### Crystals of space group Pm that contain nitrogen and their formation energy, mean nearest-neighbour distance and density

Here are 15 crystals of space group Pm that contain nitrogen. The columns show formation energy, mean nearest-neighbour distance and density. These are calculated values. The method is PBEsol, and the program is VASP. The atomic mass column needs no calculation. The formula fixes it.

```
crystal       formation energy (eV/atom)  mean nearest-neighbour distance (Å)  mean atomic mass (u)  density (g/cm³)
ZrHf3SiCN2                         -1.15                                2.310                    87           10.739
ZrSi2N4                            -1.14                                1.792                    29            3.981
La2C2BrN4Cl                        -1.29                                1.861                    47            4.914
In2AsN                              0.08                                2.308                    80            6.249
Na2Li2ScNbN4                       -0.86                                2.081                    25            3.592
Al3Ga3In2N8                        -0.75                                1.936                    39            5.474
Si2GeN4                            -0.89                                1.749                    26            3.962
AlGa3As2N2                         -0.37                                2.073                    52            5.316
AlGa7Sb2N6                         -0.20                                2.006                    53            5.765
Ga4PN3                             -0.38                                1.998                    44            5.496
Ta3CrCN3                           -0.96                                2.137                    81           13.270
AlGa3SbPN2                         -0.25                                2.067                    52            5.051
TaNbVCN2                           -0.88                                2.053                    61            9.435
AlGa2N3                            -0.91                                1.913                    35            5.214
GaIn2N3                            -0.17                                2.034                    57            6.729
```

There is a trend here. Where the mean nearest-neighbour distance is larger, the mean atomic mass is mostly higher as well. Not every pair fits. Na2Li2ScNbN4 has the larger mean nearest-neighbour distance, 2.081 Å compared with 1.861 Å for La2C2BrN4Cl. Its mean atomic mass, 25 u, is lower than the 47 u of La2C2BrN4Cl. Among these crystals, ZrHf3SiCN2 has the largest mean nearest-neighbour distance. Si2GeN4 has the smallest one. The mean nearest-neighbour distance of Na2Li2ScNbN4 is 2.081 Å. The mean nearest-neighbour distance of AlGa3As2N2 is 2.073 Å, nearly the same. The mean atomic mass is 25 u for Na2Li2ScNbN4 and 52 u for AlGa3As2N2.